# Formation energies of crystals that contain zinc

This file holds formation energies for 14 crystals that contain zinc. The values come from PBE calculations run in Quantum ESPRESSO. Unlike the other values, the mean atomic mass does not come from the calculations. It is fixed by the formula.

```json
[
  {"crystal": "ZnCo (P6/mmm)", "formation energy (eV/atom)": 0.110, "mean atomic mass (u)": 62.2},
  {"crystal": "ZnGaHgAs2 (P2/m)", "formation energy (eV/atom)": 0.097, "mean atomic mass (u)": 97.1},
  {"crystal": "Sr2Zn5Cd5 (P-6m2)", "formation energy (eV/atom)": -0.178, "mean atomic mass (u)": 88.7},
  {"crystal": "HgZnTe2 (R3m)", "formation energy (eV/atom)": -0.279, "mean atomic mass (u)": 130.3},
  {"crystal": "ZnCd2Te3 (P6_3mc)", "formation energy (eV/atom)": -0.431, "mean atomic mass (u)": 112.2},
  {"crystal": "Zn7Se3S4 (R3m)", "formation energy (eV/atom)": -0.756, "mean atomic mass (u)": 58.8},
  {"crystal": "MgZnRh4O8 (F-43m)", "formation energy (eV/atom)": -1.080, "mean atomic mass (u)": 45.0},
  {"crystal": "ZnPbO2 (P3_121)", "formation energy (eV/atom)": -1.123, "mean atomic mass (u)": 76.1},
  {"crystal": "ZnGeSnO4 (Pmma)", "formation energy (eV/atom)": -1.266, "mean atomic mass (u)": 45.8},
  {"crystal": "Zn6SnO7 (Imm2)", "formation energy (eV/atom)": -1.309, "mean atomic mass (u)": 44.5},
  {"crystal": "ZnSnO3 (Cm)", "formation energy (eV/atom)": -1.348, "mean atomic mass (u)": 46.4},
  {"crystal": "Zn6AlGa3O12 (Pm)", "formation energy (eV/atom)": -1.673, "mean atomic mass (u)": 37.3},
  {"crystal": "Zn3AlInO6 (R3m)", "formation energy (eV/atom)": -1.796, "mean atomic mass (u)": 39.4},
  {"crystal": "HfZnO3 (C2/m)", "formation energy (eV/atom)": -2.626, "mean atomic mass (u)": 58.4}
]
```

Among these crystals, the formation energy of ZnCo is highest, at 0.110 eV/atom. The formation energy of HfZnO3 is lowest, at −2.626 eV/atom. Sorting by formation energy roughly sorts by mean atomic mass too. Crystals with a higher formation energy mostly have a higher mean atomic mass. Compare ZnCo and ZnCd2Te3. ZnCo has the higher formation energy, 0.110 eV/atom against −0.431 eV/atom. But its mean atomic mass is lower, 62.2 u against 112.2 u. 8 crystals in the table contain oxygen. Their mean formation energy is −1.528 eV/atom, against −0.239 eV/atom for the rest.